**Crystals of space group P6_422: density, formation energy and lattice parameter a**

The table below lists the density, formation energy and lattice parameter a of 16 crystals of space group P6_422, all calculated with MACE-MPA-0 in MACE.

```
crystal	density (g/cm³)	formation energy (eV/atom)	a (Å)
LuPO4	5.43	-3.17	6.76
SnO2	3.63	-1.44	5.94
MoPb2	12.52	0.75	5.54
GeO2	3.45	-1.74	5.41
VSn2	8.01	0.20	5.28
MoSn2	9.39	0.22	5.26
WSn2	12.07	0.54	5.19
BSbO4	3.66	-1.65	5.16
SiO2	2.38	-2.97	5.10
VGa2	7.01	-0.13	4.86
VGe2	7.42	-0.16	4.80
NbSi2	5.62	-0.57	4.79
TaSi2	9.08	-0.49	4.76
VSi2	4.70	-0.49	4.56
CrSi2	5.03	-0.32	4.45
ZnTe	6.03	-0.34	4.33
```

In this table there is no clear relation between the lattice parameter a and the formation energy. The largest lattice parameter a in the table belongs to LuPO4, at 6.76 Å, and the smallest to ZnTe, at 4.33 Å. The 5 crystals that contain oxygen have a mean lattice parameter a of 5.67 Å, the others a mean of 4.89 Å.